Calculations with optB86b-vdW in VASP provide the volume per atom and density of the 8 crystals of two elements compiled below. The mean atomic mass follows from the formula alone and was not calculated.

| crystal | mean atomic mass (u) | volume per atom (Å³) | density (g/cm³) |
|---|---|---|---|
| BeTe (zinc blende) | 68.3 | 22.57 | 5.0 |
| Mg3Sb2 (P-3m1) | 63.3 | 26.18 | 4.0 |
| AlRu (CsCl type) | 64.0 | 13.37 | 8.0 |
| BN (R3m) | 12.4 | 8.77 | 2.3 |
| SbAs (R3m) | 98.3 | 26.07 | 6.3 |
| GaS (P6_3/mmc) | 50.9 | 21.66 | 3.9 |
| GaAs (wurtzite) | 72.3 | 23.23 | 5.2 |
| FeI2 (CdI2 type) | 103.2 | 30.37 | 5.6 |

The volume per atom ranges from 8.77 Å³ for BN to 30.37 Å³ for FeI2. A higher mean atomic mass generally goes with a larger volume per atom in this set. The tendency does not hold for BeTe relative to Mg3Sb2: with 68.3 u against 63.3 u, BeTe has the higher mean atomic mass, but its volume per atom of 22.57 Å³ is smaller than that of Mg3Sb2, 26.18 Å³. Although the mean atomic mass of Mg3Sb2 (63.3 u) is close to that of AlRu (64.0 u), the volume per atom is 26.18 Å³ for Mg3Sb2 and 13.37 Å³ for AlRu.